Calculated values of volume per atom and bulk modulus for crystals that contain nitrogen

Here I collect 19 crystals that contain nitrogen and give their volume per atom and bulk modulus, each calculated with PET-OMat-S using UPET 0.3.1.

| crystal | structure | volume per atom (Å³) | bulk modulus (GPa) |
|---|---|---|---|
| Ga3AlN4 | P-43m | 11.5 | 173.0 |
| YSc2Al2N5 | C2/m | 11.0 | 188.1 |
| TiMoN | P3m1 | 12.3 | 223.6 |
| TiMoN2 | Cc | 10.0 | 268.8 |
| TiNbRuN3 | P3m1 | 10.2 | 248.5 |
| TiTaN2 | P-6m2 | 10.2 | 299.1 |
| Ti2VCN2 | Immm | 9.5 | 274.3 |
| NbMo3N4 | P2/m | 10.3 | 331.9 |
| AlGa2N3 | Imm2 | 11.4 | 175.2 |
| TaMo3N2 | C2/m | 12.5 | 270.3 |
| Y2AlN3 | P-3m1 | 12.6 | 169.9 |
| Ga3InSbN3 | Pmm2 | 16.0 | 99.4 |
| HfGeN2 | C2/m | 12.9 | 123.6 |
| Ga3SbPN | Imm2 | 20.0 | 73.0 |
| Al3Ga2In3PN7 | Cm | 13.9 | 130.5 |
| Sc3AlIn2N6 | C2/m | 11.6 | 183.8 |
| Ti2TaN3 | R32 | 10.2 | 278.4 |
| Ti2PN | P4/mmm | 12.7 | 181.8 |
| SiGe2Sn3N8 | C2/m | 11.6 | 189.8 |

As a tendency, the volume per atom falls as the bulk modulus rises in this table. The tendency does not hold for TaMo3N2 and YSc2Al2N5. The bulk modulus of TaMo3N2 is 270.3 GPa and that of YSc2Al2N5 is 188.1 GPa, but the volume per atom of TaMo3N2, 12.5 Å³, is larger than the 11.0 Å³ of YSc2Al2N5. The tendency is likewise broken by TiMoN and AlGa2N3: the bulk modulus is higher for TiMoN (223.6 GPa) than for AlGa2N3 (175.2 GPa), but the volume per atom is larger for TiMoN (12.3 Å³) than for AlGa2N3 (11.4 Å³). The mean volume per atom is 15.5 Å³ for the 3 crystals that contain phosphorus and 11.5 Å³ for all other crystals here. The largest volume per atom in the table belongs to Ga3SbPN, at 20.0 Å³, and the smallest to Ti2VCN2, at 9.5 Å³.

I should add that such calculations leave open whether each of these crystals can be made. Some of them exist only on paper.